This table gathers calculated Young's modulus, transverse speed of sound, lattice parameter a and longitudinal speed of sound for 7 crystals of space group P-6 that contain carbon. The calculations were done in UPET 0.3.1 with PET-OMat-S.

| crystal | Young's modulus (GPa) | transverse speed of sound (km/s) | a (Å) | longitudinal speed of sound (km/s) |
|---|---|---|---|---|
| TaV4WC6 | 424.91 | 4.301 | 4.9900 | 7.716 |
| NbVC2 | 250.89 | 3.891 | 5.1644 | 7.585 |
| TaVCN | 340.18 | 3.632 | 5.1176 | 6.746 |
| Ta2NbC3 | 311.48 | 3.305 | 5.3484 | 6.110 |
| Ta3V2CrC6 | 275.00 | 3.255 | 5.1294 | 6.441 |
| TaWCN | 382.67 | 3.233 | 5.2418 | 5.985 |
| TaCrC2 | 269.92 | 3.152 | 5.0979 | 6.515 |

The lattice parameter a and the longitudinal speed of sound mostly move in opposite directions here. NbVC2 and TaCrC2 go against this. Although NbVC2 has the larger lattice parameter a of the two, 5.1644 Å against 5.0979 Å, its longitudinal speed of sound is higher, 7.585 km/s against 6.515 km/s. The 4 crystals that contain vanadium have a mean lattice parameter a of 5.1004 Å, the others one of 5.2294 Å.